# Transverse speed of sound and density of states near the Fermi level of crystals that contain indium from calculation

Using SIESTA 5.4.2 with vdW-DF-cx, we calculated the transverse speed of sound and density of states near the Fermi level of 7 crystals that contain indium, and the results are collected in the table. Values of mean atomic mass follow from the formula alone.

| crystal | transverse speed of sound (km/s) | mean atomic mass (u) | DOS within 0.2 eV of the Fermi level (states/eV per atom) |
|---|---|---|---|
| LiIn2Pt (Heusler) | 1.718 | 107.9 | 0.239 |
| LiIn2Rh (Heusler) | 2.150 | 84.9 | 0.378 |
| Li2InNi (F-43m) | 2.366 | 46.8 | 0.480 |
| ScIn3 (Cu3Au type) | 1.905 | 97.4 | 0.476 |
| InWO4 (Cmmm) | 2.930 | 60.4 | 0.215 |
| InSe (NiAs type) | 1.992 | 96.9 | 0.332 |
| LiIn2Ir (Heusler) | 1.948 | 107.2 | 0.376 |

InWO4 has the highest transverse speed of sound in the table, at 2.930 km/s, and LiIn2Pt the lowest, at 1.718 km/s. In general, a higher transverse speed of sound goes with a lower mean atomic mass in this table. InWO4 and Li2InNi run against this tendency: InWO4 has the higher transverse speed of sound of the two (2.930 km/s against 2.366 km/s), yet its mean atomic mass is higher (60.4 u against 46.8 u).